The table that follows reports the mean nearest-neighbour distance, band gap and density of 9 crystals that contain indium, each calculated with rSCAN in VASP.

| crystal | mean nearest-neighbour distance (Å) | band gap (eV) | density (g/cm³) |
|---|---|---|---|
| AlIn3 (I4/mmm) | 3.183 | 0.00 | 6.41 |
| LiIn2Pt (Heusler) | 2.837 | 0.00 | 10.20 |
| In3Sb2As (I-4m2) | 2.758 | 0.00 | 5.56 |
| GaIn2Sb2As (P3m1) | 2.666 | 0.00 | 5.53 |
| GaIn2P3 (P3m1) | 2.453 | 0.94 | 4.56 |
| GaInS3 (R3c) | 2.404 | 0.82 | 4.63 |
| ScInN2 (P-4m2) | 2.120 | 1.64 | 5.20 |
| Al2GaInN4 (Pm) | 1.918 | 2.17 | 5.18 |
| Sc2InBN4 (I-4m2) | 1.860 | 1.04 | 5.14 |

- The values of the mean nearest-neighbour distance span from 1.860 Å, found for Sc2InBN4, to 3.183 Å, found for AlIn3.
- Crystals with a larger band gap tend to have a smaller mean nearest-neighbour distance.
- An exception is GaIn2P3: its band gap is larger than that of GaInS3 (0.94 eV against 0.82 eV), yet its mean nearest-neighbour distance is larger (2.453 Å against 2.404 Å).